**Worked example: the formation energy, lattice parameter a and Poisson's ratio of crystals of space group Fm-3m**

The following table gives calculated values for the formation energy, lattice parameter a and Poisson's ratio of 10 crystals of space group Fm-3m. The calculations were carried out in the unnamed code with LDA. Unlike the other columns, the mean atomic mass does not come from the calculations but from the formula of each crystal.

| crystal | formation energy (eV/atom) | a (Å) | Poisson's ratio | mean atomic mass (u) |
|---|---|---|---|---|
| CoPt7 | -0.0130 | 7.708 | 0.3557 | 178 |
| LiAg7 | -0.0769 | 7.956 | 0.3505 | 95 |
| LiPd7 | -0.1685 | 7.617 | 0.3561 | 94 |
| LiPt7 | -0.2599 | 7.701 | 0.3353 | 172 |
| Zn6SnO8 | -1.5932 | 8.501 | 0.3288 | 43 |
| BaLaFe2O6 | -2.5430 | 7.606 | 0.2646 | 48 |
| BaSrNb2O6 | -3.2326 | 8.029 | 0.2951 | 51 |
| BaLaZr2O6 | -3.5345 | 8.243 | 0.3552 | 55 |
| BaLaTi2O6 | -3.5787 | 7.806 | 0.2701 | 47 |
| CaSiF6 | -3.7563 | 7.750 | 0.3281 | 23 |

Broadly speaking, the Poisson's ratio increases with the mean atomic mass in this set, so that a higher mean atomic mass generally means a higher Poisson's ratio. Not every crystal fits this picture. For BaLaFe2O6 the mean atomic mass is 48 u, which is higher than the 23 u of CaSiF6, but for CaSiF6 the Poisson's ratio is 0.3281, and that of BaLaFe2O6, 0.2646, is lower.

Another exception is found when LiPt7 is compared with LiPd7. The mean atomic mass of LiPt7 is higher, at 172 u compared with 94 u for LiPd7, but its Poisson's ratio of 0.3353 is lower than the value of 0.3561 for LiPd7. The Poisson's ratio ranges from 0.2646 for BaLaFe2O6 to 0.3561 for LiPd7.